The table contains 10 crystals of space group P3m1 that contain nitrogen together with their elastic constant C44, mean nearest-neighbour distance, Poisson's ratio and Young's modulus, which were calculated with PET-MAD-S 1.6 in UPET 0.3.1.

\begin{tabular}{lrrrr}
\hline
crystal & C44 (GPa) & mean nearest-neighbour distance (Å) & Poisson's ratio & Young's modulus (GPa) \\
\hline
YAl2InN4 & 17.2 & 1.965 & 0.375 & 115.7 \\
LaAlInN3 & 53.5 & 2.282 & 0.361 & 134.8 \\
Al2In4As3N3 & 30.2 & 2.213 & 0.344 & 82.3 \\
Y5GaN6 & 101.9 & 2.247 & 0.321 & 136.5 \\
Ti2MoCN2 & 147.9 & 2.105 & 0.296 & 328.2 \\
Al3AsPN & 45.2 & 2.148 & 0.291 & 118.8 \\
Ga3AsPN & 46.2 & 2.174 & 0.274 & 124.8 \\
B3AsPN & 132.5 & 1.792 & 0.270 & 255.7 \\
Al2PN & 61.2 & 2.022 & 0.268 & 171.2 \\
B3P2N & 162.1 & 1.773 & 0.209 & 354.6 \\
\hline
\end{tabular}

The highest elastic constant C44 in the table was found for B3P2N, at 162.1 GPa, while the lowest elastic constant C44 was that of YAl2InN4, at 17.2 GPa. When the crystals were compared, those with a higher elastic constant C44 mostly also had a higher Young's modulus. The trend was broken by Al2In4As3N3 and YAl2InN4: although the elastic constant C44 of Al2In4As3N3 (30.2 GPa) was higher than that of YAl2InN4 (17.2 GPa), its Young's modulus (82.3 GPa) was lower than that of YAl2InN4 (115.7 GPa). For the 5 crystals that contain aluminium, the mean elastic constant C44 came to 41.5 GPa, compared with 118.1 GPa for all the others.